For this exercise, 16 crystals that contain molybdenum were calculated with PET-MAD-S 1.6 in UPET 0.3.1, and the table gives their density and transverse speed of sound. The mean atomic mass is taken from the formula, not computed in the calculations.

| crystal | structure | density (g/cm³) | mean atomic mass (u) | transverse speed of sound (km/s) |
|---|---|---|---|---|
| TaW2Mo3 | P4/mmm | 14.315 | 139.41 | 2.63 |
| TaWMoC2 | R3m | 13.400 | 96.95 | 3.08 |
| TaMo2CN2 | P-6m2 | 10.912 | 68.81 | 3.84 |
| AlPtMo6 | Pm-3 | 10.816 | 99.72 | 3.49 |
| AlPtMo6 | P-4m2 | 10.794 | 99.72 | 3.26 |
| TiW2MoSi5 | Cm | 8.678 | 72.44 | 3.81 |
| VZn6Mo | P4/mmm | 8.168 | 67.40 | 3.07 |
| MoB2 | P6/mmm | 7.431 | 39.19 | 4.38 |
| Ti2Mo2CN | Imm2 | 6.991 | 52.28 | 3.61 |
| Ti2PtMoSi4 | Pm | 6.960 | 62.39 | 2.81 |
| TiTaMoSi6 | P2 | 6.631 | 54.81 | 4.65 |
| Ti2MoCN2 | I4/mmm | 6.527 | 38.62 | 4.25 |
| NbMoO4 | Pmn2_1 | 6.146 | 42.14 | 3.84 |
| V4MoSi3 | I4/mcm | 6.007 | 48.00 | 4.38 |
| Na4WMoO8 | F-43m | 4.463 | 35.70 | 2.66 |
| Li2MoGeS6 | R-3 | 3.534 | 37.48 | 2.91 |

In this table, the transverse speed of sound and the mean atomic mass show no clear relation.